The following table contains the formation energy, maximum atomic spin moment and degree of spin polarisation near the Fermi level of 11 crystals that contain chromium. None of the values are measured. They were obtained from calculations with PBEsol in VASP. The mean atomic mass needs no calculation, since it is determined by the formula of each crystal.

| crystal | formation energy (eV/atom) | mean atomic mass (u) | max. spin moment of an atom (μB) | degree of spin polarisation (%) |
|---|---|---|---|---|
| CrFeBi2 (P-3m1) | 0.4106 | 131 | 2.92 | 46 |
| Mn2Cr (Fmmm) | 0.0493 | 54 | 0.81 | 40 |
| VCr2As2I2 (C2/m) | −0.0208 | 80 | 3.13 | 46 |
| CrWCN (I-4m2) | −0.1025 | 65 | 1.99 | 20 |
| CrHSe2 (Cmcm) | −0.2550 | 53 | 2.94 | 99 |
| CrNiP (P-62m) | −0.3877 | 47 | 0.72 | 14 |
| CrFe3Si4 (R3) | −0.5564 | 41 | 0.71 | 10 |
| TaNbCrN3 (P3m1) | −0.9521 | 61 | 2.12 | 17 |
| Hf3Cr2N5 (R-3m) | −1.4172 | 71 | 1.95 | 32 |
| HfTi2CrN4 (Pmmm) | −1.5921 | 48 | 2.01 | 6 |
| Zr2Ti2CrN5 (Immm) | −1.6096 | 40 | 2.48 | 4 |

Of all the entries, Zr2Ti2CrN5 shows the lowest degree of spin polarisation near the Fermi level and CrHSe2 the highest, with values of 4 % and 99 % respectively. The formation energy and the degree of spin polarisation near the Fermi level tend to rise together: most crystals with a higher formation energy also have a higher degree of spin polarisation near the Fermi level. A case that does not fit is that of Mn2Cr and CrHSe2. The formation energy is 0.0493 eV/atom for Mn2Cr and −0.2550 eV/atom for CrHSe2, and the degree of spin polarisation near the Fermi level is 40 % and 99 %, so the crystal with the higher formation energy here has the lower degree of spin polarisation near the Fermi level. Averaged over the 5 crystals that contain nitrogen, the degree of spin polarisation near the Fermi level is 16 %. For the remaining crystals the mean is 42 %.